# Crystals with the zinc-blende structure: elastic constant C12 and maximum zone-centre phonon frequency without LO shift

The table below lists the elastic constant C12 and maximum zone-centre phonon frequency without LO shift of 13 crystals with the zinc-blende structure, calculated with PBEsol in VASP 6.6.1.

```
crystal  C12 (GPa)  max. phonon at Γ, no LO shift (cm⁻¹)
HfC         164.44                                561.97
NiO         154.86                                431.71
CuO         153.82                                330.35
GeC         114.49                                660.35
NiSe         97.14                                268.13
SnC          96.79                                552.18
TaGe         93.77                                243.96
BAs          72.90                                691.40
AlAs         54.53                                353.44
ZnSe         53.30                                209.71
GaAs         49.60                                262.66
InAs         44.09                                208.97
InBi         29.55                                141.10
```

The highest maximum zone-centre phonon frequency without LO shift in the table belongs to BAs, at 691.40 cm⁻¹, while the lowest is that of InBi, at 141.10 cm⁻¹. As a general tendency, rather than a rule, the crystals with a higher elastic constant C12 are also those with a higher maximum zone-centre phonon frequency without LO shift. The tendency does not hold for CuO and BAs. The elastic constant C12 is 153.82 GPa for CuO and 72.90 GPa for BAs, but the maximum zone-centre phonon frequency without LO shift of CuO, 330.35 cm⁻¹, is lower than the 691.40 cm⁻¹ of BAs. Although the elastic constant C12 of NiSe (97.14 GPa) is close to that of SnC (96.79 GPa), the two differ markedly in maximum zone-centre phonon frequency without LO shift, with 268.13 cm⁻¹ and 552.18 cm⁻¹.